## Crystals of space group Cc: net spin moment per atom and band gap

The table below lists the net spin moment per atom and band gap of 8 crystals of space group Cc. I calculated all values with PBEsol in VASP. With PBEsol, calculated band gaps usually come out smaller than the measured values. These results do not show that every crystal here can be made, and a few exist only on paper.

| crystal | net moment per atom (μB) | band gap (eV) |
|---|---|---|
| VCuAsO6 | 0.111 | 0.0 |
| VNiSbO6 | 0.222 | 0.2 |
| VNiAsO6 | 0.222 | 0.9 |
| VCoAsO6 | 0.333 | 0.2 |
| MnFeP2 | 0.401 | 0.0 |
| FeNi2C | 0.556 | 0.0 |
| Li2MnO2F | 0.667 | 0.3 |
| Fe2NiC | 0.856 | 0.0 |

Sorting the table by net spin moment per atom does not bring the band gap values into any recognizable order. The largest net spin moment per atom in the table belongs to Fe2NiC (0.856 μB), the smallest to VCuAsO6 (0.111 μB).